For 16 crystals of three elements we computed the minimum direct gap, volume per atom and formation energy at the r2SCAN level in VASP. The results are given in the following table. The mean atomic mass in the table comes straight from the formula, not from the calculations.

| crystal | structure | mean atomic mass (u) | minimum direct gap (eV) | volume per atom (Å³) | formation energy (eV/atom) |
|---|---|---|---|---|---|
| Li2SnF6 | P-31m | 27 | 6.3 | 10.55 | -3.0124 |
| SnPbO3 | I4/mcm | 75 | 2.7 | 13.53 | -1.6057 |
| Al2BP3 | I-4m2 | 26 | 1.4 | 17.37 | -0.4286 |
| Pb8Se5S3 | Pmmm | 134 | 0.6 | 28.46 | -0.6689 |
| NaCdF3 | cubic perovskite | 38 | 5.2 | 16.68 | -2.4798 |
| CsKF2 | P4/mmm | 53 | 5.9 | 23.71 | -2.8460 |
| Ga3P2N | Imm2 | 48 | 0.7 | 16.91 | -0.4312 |
| Ge4Te3Se | Cm | 94 | 0.5 | 26.96 | -0.0607 |
| LiIO4 | I4_1/a | 33 | 2.5 | 12.22 | -0.7657 |
| MgRh2O4 | spinel | 42 | 1.6 | 11.17 | -1.5383 |
| ZnHgSe2 | P3m1 | 106 | 0.2 | 26.07 | -0.5075 |
| GeSb2O6 | P-31m | 46 | 2.4 | 13.11 | -1.4229 |
| GaB2Sb3 | Imm2 | 76 | 0.7 | 21.31 | 0.2356 |
| In3AsP2 | P3m1 | 80 | 0.6 | 26.62 | -0.3716 |
| YAlO3 | Imma | 33 | 4.9 | 10.11 | -3.6796 |
| TaNO | C2/m | 70 | 2.9 | 13.52 | -2.1637 |

On the whole, the volume per atom goes up with the mean atomic mass: where the mean atomic mass is higher, the volume per atom is mostly larger too. One exception is MgRh2O4 compared with Al2BP3: MgRh2O4 has the higher mean atomic mass of the two (42 u against 26 u), yet its volume per atom is smaller (11.17 Å³ against 17.37 Å³). Looking at the volume per atom, Pb8Se5S3 comes out on top with 28.46 Å³, and YAlO3 comes last with 10.11 Å³.